# Table of change in volume per atom and distance to the site's neighbours for point defects in crystals that contain sulfur

This table covers change in volume per atom and distance to the site's neighbours for 10 point defects in crystals that contain sulfur. The numbers come from calculations. They were run in ABINIT 10.8.3 with PBEsol.

```json
[
  {"crystal": "Ti2GaTlS6", "crystal structure": "Pmm2", "defect": "8.33% As", "change in volume (%)": -11.65, "mean distance to neighbours (Å)": 2.433},
  {"crystal": "PdSeS", "crystal structure": "P2_1/c", "defect": "25% Ir", "change in volume (%)": -7.48, "mean distance to neighbours (Å)": 2.360},
  {"crystal": "Cd2Hg4Te3S3", "crystal structure": "P3m1", "defect": "25% Ga", "change in volume (%)": -1.69, "mean distance to neighbours (Å)": 2.523},
  {"crystal": "KMo3S3", "crystal structure": "P6_3/m", "defect": "W-doped, cell of 28 atoms", "change in volume (%)": 0.01, "mean distance to neighbours (Å)": 2.607},
  {"crystal": "ScS", "crystal structure": "Immm", "defect": "25% Zr, −0.75% biaxial strain in the (110) plane", "change in volume (%)": 0.22, "mean distance to neighbours (Å)": 2.581},
  {"crystal": "TaCu3S4", "crystal structure": "P-43m", "defect": "25% Cl", "change in volume (%)": 0.87, "mean distance to neighbours (Å)": 2.801},
  {"crystal": "MgPbSeS", "crystal structure": "P-6m2", "defect": "25% Al, +1.6% biaxial strain in the (0001) plane", "change in volume (%)": 1.50, "mean distance to neighbours (Å)": 2.725},
  {"crystal": "BaAg2S2", "crystal structure": "C2/m", "defect": "25% As, −3% biaxial strain in the (10-10) plane", "change in volume (%)": 1.70, "mean distance to neighbours (Å)": 2.585},
  {"crystal": "Cd3HgSeS3", "crystal structure": "P3m1", "defect": "16.7% In", "change in volume (%)": 2.15, "mean distance to neighbours (Å)": 2.664},
  {"crystal": "ZnS", "crystal structure": "P6_3mc", "defect": "25% Sb", "change in volume (%)": 9.20, "mean distance to neighbours (Å)": 2.772}
]
```

ZnS with 25% Sb has the largest change in volume per atom in the table, at 9.20 %. Ti2GaTlS6 with 8.33% As has the smallest, at -11.65 %. A larger change in volume per atom mostly goes with a larger distance to the site's neighbours. The link is not strict. Cd3HgSeS3 with 16.7% In and TaCu3S4 with 25% Cl break this trend. Cd3HgSeS3 with 16.7% In has the larger change in volume per atom of the two, 2.15 % against 0.87 %. Yet its distance to the site's neighbours is smaller: 2.664 Å against 2.801 Å.